Crystals of space group Amm2 that contain oxygen: Debye temperature, volume per atom and longitudinal speed of sound

Calculations with PET-OMat-S in UPET 0.3.1 provided the Debye temperature, volume per atom and longitudinal speed of sound for the 17 crystals of space group Amm2 that contain oxygen in the following table.

| crystal | elastic Debye temperature (K) | volume per atom (Å³) | longitudinal speed of sound (km/s) |
|---|---|---|---|
| Hf3WO8 | 459.3 | 11.011 | 5.441 |
| ZrHf2MoO8 | 492.8 | 11.037 | 5.951 |
| Hf3NbO8 | 392.6 | 11.154 | 5.223 |
| MgCuO2 | 518.7 | 11.166 | 6.611 |
| MgCo3O4 | 364.8 | 12.883 | 5.941 |
| WGeO5 | 502.6 | 13.018 | 6.631 |
| IrMoO5 | 488.7 | 13.384 | 6.611 |
| ZrCo2WO8 | 302.4 | 13.682 | 3.954 |
| ZrFe2WO8 | 340.7 | 13.956 | 4.443 |
| Zn2CdNiO4 | 269.1 | 13.977 | 4.888 |
| Zn2CdCuO4 | 260.3 | 14.012 | 4.781 |
| KHf2FeO6 | 397.9 | 14.027 | 5.617 |
| TaWO5 | 436.8 | 14.214 | 6.345 |
| KHf2BiO6 | 402.2 | 14.383 | 5.331 |
| MgZnCd2O4 | 331.0 | 14.513 | 5.200 |
| Sr2VSbO6 | 349.8 | 16.184 | 4.991 |
| YVPb2O6 | 227.0 | 16.213 | 3.512 |

For Debye temperature, the extremes are MgCuO2 with 518.7 K and YVPb2O6 with 227.0 K. In general, a higher Debye temperature goes with a higher longitudinal speed of sound in this table, though not in every case. For KHf2BiO6 and MgCo3O4, the tendency is reversed. Although KHf2BiO6 has the higher Debye temperature (402.2 K against 364.8 K), its longitudinal speed of sound of 5.331 km/s is lower than that of MgCo3O4, 5.941 km/s.